A table of net spin moments per atom for crystals that contain silicon

Here are the net spin moments per atom I calculated for 13 crystals that contain silicon, using PBE as implemented in CP2K 2026.2. The geometries come from an earlier relaxation with PBEsol, not from these calculations. The mean atomic mass follows from the formula of each crystal and is not one of the calculated results.

| crystal | net moment per atom (μB) | mean atomic mass (u) |
|---|---|---|
| HfMnSi (Cmcm) | 0.43 | 87 |
| Co3RuSi4 (R3) | 0.12 | 49 |
| CaMnSi (P4/nmm) | 0.66 | 41 |
| MnSi (P2_13) | 0.49 | 42 |
| TiZn3NiSiO8 (R3m) | 0.14 | 33 |
| LaMnSi2 (Cmcm) | 0.48 | 63 |
| TiZnNi3SiO8 (R3m) | 0.43 | 32 |
| Nb2Co2NiPtSi4 (C222) | 0.08 | 67 |
| Co5Ni2SiGe3 (P-6m2) | 0.26 | 60 |
| VSi4C5 (Imm2) | 0.10 | 22 |
| Fe3Ni6Si2Ge (P-3m1) | 0.80 | 54 |
| V2NiIrSi2 (R3m) | 0.16 | 68 |
| WMoSi2O8 (Immm) | 0.00 | 39 |

No crystal in the table has a net spin moment per atom above that of Fe3Ni6Si2Ge, which is 0.80 μB, or below that of WMoSi2O8, which is 0.00 μB. Between the mean atomic mass and the net spin moment per atom I can see no clear relation in this table. The 4 crystals that contain manganese have a mean net spin moment per atom of 0.52 μB, while the others average 0.23 μB.